This table collects calculated density and volume per atom for 13 crystals that contain aluminium. The method throughout is PET-OMat-S, and the program is UPET 0.3.1. The mean atomic mass needs no calculation of this kind, since it is fixed by the formula of each crystal.

```
crystal             mean atomic mass (u)  density (g/cm³)  volume per atom (Å³)
TiAlBi2O6 (R3)                     58.88            8.043                 12.16
Al4NiRhRu2 (Cmmm)                  58.96            7.395                 13.24
TaAlN (P4/nmm)                     73.98            9.162                 13.41
AlAgPtRu (P4/nmm)                 107.75           11.796                 15.17
TiAl4W (Amm2)                      56.61            6.051                 15.53
Li2AlAg (F-43m)                    37.18            3.938                 15.68
Al7Pt (I4/mmm)                     47.99            5.059                 15.76
Li2AlGa2As (P3m1)                  42.54            3.859                 18.30
AlBAs2 (P-4m2)                     46.91            4.193                 18.58
AlCo4CuSe8 (F-43m)                 68.43            6.112                 18.59
MgAl2Si2 (P-3m1)                   26.89            2.322                 19.23
Ga3AlAs4 (P3m1)                    66.98            4.684                 23.75
Al6SbAs4P (Cm)                     51.19            3.531                 24.08
```

The volume per atom and the density tend to run in opposite directions here. Where the volume per atom is larger, the density is mostly lower. AlCo4CuSe8 and Li2AlAg show an exception. The volume per atom is larger for AlCo4CuSe8 (18.59 Å³, against 15.68 Å³ for Li2AlAg), yet the density of AlCo4CuSe8 is higher: 6.112 g/cm³ against 3.938 g/cm³. The higher density of AlCo4CuSe8 compared with Li2AlAg, despite its larger volume per atom, comes from the mass of its atoms: on average they weigh 68.43 u, against 37.18 u for Li2AlAg. The volume per atom ranges from 12.16 Å³ for TiAlBi2O6 to 24.08 Å³ for Al6SbAs4P.

Not all crystals in this list are known to be makeable, and calculations like these cannot settle that. Some exist only on paper.